Listed below are 8 films that contain germanium with their ionisation energy, minimum direct gap and electron affinity. The values were calculated in VASP at the SCAN level. The geometries used here came from an earlier relaxation with PBE.

| crystal | crystal structure | film | ionisation energy (eV) | minimum direct gap (eV) | electron affinity (eV) |
|---|---|---|---|---|---|
| Sc2GeTe4(100) | I-4m2 | 8.9 Å | 4.9 | 0.657 | 4.198 |
| GeO2(001) | P4_12_12 | 7.3 Å | 8.5 | 2.267 | 6.189 |
| Ge2PbTe3(11-20) | – | 13 Å, Pb at the surface | 4.2 | 0.497 | 3.701 |
| SiGe(110) | zinc blende | 6.0 Å, H-capped | 5.0 | 1.822 | 3.140 |
| SiGe2(100) | I-4m2 | 8.0 Å, H-capped | 4.7 | 1.442 | 3.294 |
| GeSnO4(010) | Cmmm | 13.3 Å | 7.8 | 1.188 | 6.691 |
| GeSn2Te2Se(11-20) | P3m1 | 8.7 Å | 4.9 | 0.891 | 4.053 |
| Ga2Ge2O7(001) | C2/c | 4.6 Å | 7.2 | 3.163 | 4.113 |

Of the crystals in the table, GeO2(001) had the highest ionisation energy, at 8.5 eV, and Ge2PbTe3(11-20) the lowest, at 4.2 eV. In most cases, a higher ionisation energy went with a larger minimum direct gap. GeSnO4(010) and SiGe(110) went against this. With an ionisation energy of 7.8 eV, GeSnO4(010) exceeded SiGe(110), at 5.0 eV, yet the minimum direct gap of GeSnO4(010) was 1.188 eV and thus smaller than the 1.822 eV of SiGe(110). Splitting the table into the 3 crystals that contain oxygen and the rest gave mean ionisation energies of 7.8 eV and 4.7 eV.